The table gives the band gap and effective electron mass calculated for 6 crystals that contain strontium. The calculations were performed with VASP at the TPSS level. The atomic positions and cell parameters had been optimized with PBE before these calculations were performed. The mean atomic mass is included for reference and is derived from the chemical formula rather than from the calculations.

```
crystal	structure	mean atomic mass (u)	band gap (eV)	electron mass (mₑ)
SrAl2SnO6	R32	35.6	0.736	0.25
SrCaSn2O6	P4/mmm	46.1	1.367	0.20
Sr2ZrSnO6	P4/mbm	48.1	2.827	0.37
SrZrO3	cubic perovskite	45.4	3.428	0.50
SrHfAl2O6	R32	41.6	3.787	0.61
Sr2HfSnO6	C2/m	56.8	3.998	0.38
```

On the whole, crystals with a larger effective electron mass are found to have a larger band gap. This tendency does not hold for SrAl2SnO6 and SrCaSn2O6. Although SrAl2SnO6 has the larger effective electron mass of the two (0.25 mₑ against 0.20 mₑ), its band gap, 0.736 eV, is smaller than that of SrCaSn2O6, 1.367 eV.